**A table of volume per atom and density for crystals of space group Pmma**

For 13 crystals of space group Pmma, the volume per atom and density were computed with CHGNet 0.3.0. The program used was the chgnet package. The table summarises the results. Unlike the other columns, the mean atomic mass does not come from the calculations but from the formula of each crystal.

```
crystal   volume per atom (Å³)  mean atomic mass (u)  density (g/cm³)
HfWO5                   13.039                    63             8.05
KLaZr2O6                14.422                    46             5.26
CuAu                    14.930                   130            14.49
PtW                     15.581                   189            20.19
ZnAl                    15.798                    46             4.85
NbRh                    16.184                    98            10.05
ZnAu                    16.297                   131            13.37
MgZn                    18.027                    45             4.13
LaAl4Co                 18.367                    51             4.61
NbCd                    19.305                   103             8.83
MgAl                    19.363                    26             2.20
InPd2Sb                 20.680                   112             9.02
SiGe                    22.039                    50             3.79
```

The table suggests a connection between density and mean atomic mass. Crystals with a higher density usually show a higher mean atomic mass as well. The tendency does not hold for every pair. Compare KLaZr2O6 and LaAl4Co: KLaZr2O6 has the higher density (5.26 g/cm³ against 4.61 g/cm³), while its mean atomic mass is lower (46 u against 51 u). The comparison of LaAl4Co and KLaZr2O6 shows that heavier atoms do not always mean a higher density. The volume per atom of LaAl4Co is 18.367 Å³, while that of KLaZr2O6 is 14.422 Å³. Dividing mass by volume per atom, we find that the extra room taken by the atoms of LaAl4Co gives it the lower density. Of the crystals in the table, PtW has the highest density, 20.19 g/cm³, and MgAl has the lowest, 2.20 g/cm³.